Films that contain gallium: calculated ionisation energy and minimum direct gap

The table below lists the ionisation energy and minimum direct gap of 9 films that contain gallium, as calculated with rSCAN in VASP. A prior relaxation with PBEsol provided the crystal structures on which these calculations are based.

```json
[
  {"crystal": "AlGaSbAs(11-20)", "crystal structure": "R3m", "film": "10.5 Å", "ionisation energy (eV)": 5.096, "minimum direct gap (eV)": 0.9},
  {"crystal": "Ga3Sb2As(100)", "crystal structure": "I-4m2", "film": "4.2 Å", "ionisation energy (eV)": 5.041, "minimum direct gap (eV)": 1.0},
  {"crystal": "GaAlSb2(11-20)", "crystal structure": "R3m", "film": "13.0 Å", "ionisation energy (eV)": 4.913, "minimum direct gap (eV)": 1.1},
  {"crystal": "Al3GaIn2N6(10-10)", "crystal structure": "–", "film": "9 Å, In at the surface", "ionisation energy (eV)": 5.335, "minimum direct gap (eV)": 1.5},
  {"crystal": "GaInP2(100)", "crystal structure": "Pmn2_1", "film": "8.0 Å", "ionisation energy (eV)": 5.598, "minimum direct gap (eV)": 1.7},
  {"crystal": "Sc2Al3GaN6(10-10)", "crystal structure": "–", "film": "9 Å, Sc at the surface", "ionisation energy (eV)": 4.014, "minimum direct gap (eV)": 2.4},
  {"crystal": "Ga3InO6(100)", "crystal structure": "–", "film": "12 Å, In at the surface", "ionisation energy (eV)": 7.059, "minimum direct gap (eV)": 2.7},
  {"crystal": "Al5GaN6(10-10)", "crystal structure": "–", "film": "9 Å, Al at the surface", "ionisation energy (eV)": 6.143, "minimum direct gap (eV)": 3.3},
  {"crystal": "Ga2O3(0001)", "crystal structure": "R-3c", "film": "13.5 Å", "ionisation energy (eV)": 7.321, "minimum direct gap (eV)": 3.5}
]
```

Across the table, crystals with a larger minimum direct gap mostly have a higher ionisation energy as well, although the link is not strict. One exception is Sc2Al3GaN6(10-10) compared with AlGaSbAs(11-20). Although the minimum direct gap of Sc2Al3GaN6(10-10) is larger, at 2.4 eV against 0.9 eV, its ionisation energy of 4.014 eV is lower than the 5.096 eV of AlGaSbAs(11-20). For the 3 entries that contain antimony, the minimum direct gap averages 1.0 eV, compared with 2.5 eV for all other entries.